## Distance to the site's neighbours, maximum gap near the Fermi level and change in volume per atom of boron-doped crystals

VASP was used to calculate distance to the site's neighbours, maximum gap near the Fermi level and change in volume per atom at the LDA level for 11 boron-doped crystals, and the table reports the values obtained.

| crystal | crystal structure | defect | mean distance to neighbours (Å) | max. gap near the Fermi level (eV) | change in volume (%) |
|---|---|---|---|---|---|
| La2Si3O9 | P6_3/m | B-doped, cell of 28 atoms | 1.461 | 4.078 | -3.295 |
| Si3SnO8 | C2/m | B-doped, cell of 36 atoms | 1.842 | 3.447 | 0.135 |
| Si3N4 | P31c | B-doped, cell of 28 atoms | 1.590 | 4.543 | -2.780 |
| Si3GeO8 | C2/m | B-doped, cell of 36 atoms | 1.913 | 3.978 | 0.779 |
| IrSbS | Pmn2_1 | B-doped, cell of 24 atoms | 2.384 | 0.221 | -1.322 |
| Si4SnC5 | R3m | B-doped, cell of 40 atoms | 1.947 | 1.176 | 0.600 |
| SiO2 | P4_12_12 | B-doped, cell of 24 atoms | 1.446 | 5.429 | -6.411 |
| C | I4/mmm | B-doped, cell of 32 atoms | 1.590 | 1.927 | 0.819 |
| Si3Ge3N8 | P-6 | B-doped, cell of 28 atoms | 1.602 | 3.431 | -2.430 |
| GeO2 | P4_2/mnm | B-doped, cell of 24 atoms | 1.962 | 2.196 | -0.025 |
| SiC | zinc blende | B-doped, cell of 54 atoms | 1.746 | 1.258 | -1.222 |

- Distance to the site's neighbours and maximum gap near the Fermi level tend to move in opposite directions in this table.
- B-doped Si3GeO8 and B-doped C deviate from this tendency. B-doped Si3GeO8 has the larger distance to the site's neighbours of the two (1.913 Å against 1.590 Å), yet its maximum gap near the Fermi level is larger than that of B-doped C (3.978 eV against 1.927 eV).
- The largest distance to the site's neighbours in the table belongs to B-doped IrSbS (2.384 Å), the smallest to B-doped SiO2 (1.446 Å).